# Computed outward shift of the neighbours, defect formation energy and gap between filled and empty levels of point defects in crystals that contain zinc

The data cover 10 point defects in crystals that contain zinc. For each one the table gives the outward shift of the neighbours, defect formation energy and gap between filled and empty levels. We calculated them with PBE, using the unnamed code.

| crystal | crystal structure | defect | mean outward shift of neighbours (Å) | defect formation energy (eV) | gap between filled and empty levels (eV) |
|---|---|---|---|---|---|
| V2ZnO6 | C2 | O vacancy (site 2 of 3), cell of 35 atoms | 0.38 | 3.857 | 0.000 |
| Zn5Cd2O7 | R3m | Zn vacancy (site 3 of 5), cell of 41 atoms | 0.29 | 5.199 | 0.000 |
| MgZn3Cd2O6 | Cm | Cd-on-Zn antisite (site 1 of 3), cell of 36 atoms | 0.18 | 1.009 | 0.468 |
| ZnCd2S3 | Imm2 | Cd-on-Zn antisite, cell of 30 atoms | 0.16 | 0.327 | 1.234 |
| ZnSnP2 | P-4m2 | P-on-Zn antisite, cell of 32 atoms | 0.03 | 3.031 | 0.000 |
| Zn2SeS | P-4m2 | S vacancy, cell of 31 atoms | -0.04 | 3.511 | 1.776 |
| Zn7HgSe2S6 | Cm | S vacancy (site 6 of 6), cell of 31 atoms | -0.06 | 3.429 | 1.388 |
| MgZn2O3 | Cmc2_1 | O vacancy (site 3 of 3), cell of 23 atoms | -0.11 | 4.208 | 1.498 |
| MgZn5S6 | Cm | S vacancy (site 1 of 6), cell of 35 atoms | -0.22 | 3.689 | 1.980 |
| Zn2InAgSe4 | Cm | In vacancy, cell of 31 atoms | -0.28 | 2.830 | 0.000 |

The highest defect formation energy belongs to the Zn vacancy in Zn5Cd2O7 (5.199 eV). The lowest defect formation energy belongs to the Cd-on-Zn antisite in ZnCd2S3 (0.327 eV). Knowing the outward shift of the neighbours of a crystal here does not help predict its defect formation energy. For the 3 crystals that contain cadmium, the defect formation energy averages 2.178 eV. For the remaining crystals it averages 3.508 eV. Defect energies refer to neutral defects. Any atom added or removed comes from or goes to its pure element.